For 8 crystals that contain antimony, the table gives the volume per atom and density. These are calculated values, obtained with PET-OMat-S in UPET. The column with the mean atomic mass needs no calculation, since it follows from the formula. These calculations do not settle whether each crystal can be made. A few of them have so far been described only on paper.

| crystal | volume per atom (Å³) | density (g/cm³) | mean atomic mass (u) |
|---|---|---|---|
| AlSbPN (P3m1) | 19.54 | 4.115 | 48.43 |
| Al3Ga2SbAs4 (I-4m2) | 24.93 | 4.275 | 64.18 |
| Ga6Sb2AsP3 (P1) | 24.12 | 4.761 | 69.14 |
| Ca2SbBr (P-6m2) | 38.22 | 3.061 | 70.45 |
| Zn2Sb (P4/nmm) | 19.75 | 7.077 | 84.17 |
| Al2In3Sb4N (R3m) | 29.73 | 5.023 | 89.95 |
| K2AgSbI6 (Fm-3m) | 43.64 | 4.069 | 106.92 |
| Sb8TeSe3 (P3m1) | 29.80 | 6.216 | 111.55 |

Of all the crystals listed, K2AgSbI6 has the largest volume per atom (43.64 Å³) and AlSbPN the smallest (19.54 Å³). As a rule, the volume per atom is larger where the mean atomic mass is higher, with some exceptions.

Compare Zn2Sb and Al3Ga2SbAs4. The mean atomic mass is higher for Zn2Sb (84.17 u against 64.18 u), but the volume per atom of Zn2Sb is smaller (19.75 Å³ against 24.93 Å³), contrary to the trend. With almost equal mean atomic mass (69.14 u for Ga6Sb2AsP3, 70.45 u for Ca2SbBr), these two still differ clearly in volume per atom: 24.12 Å³ against 38.22 Å³.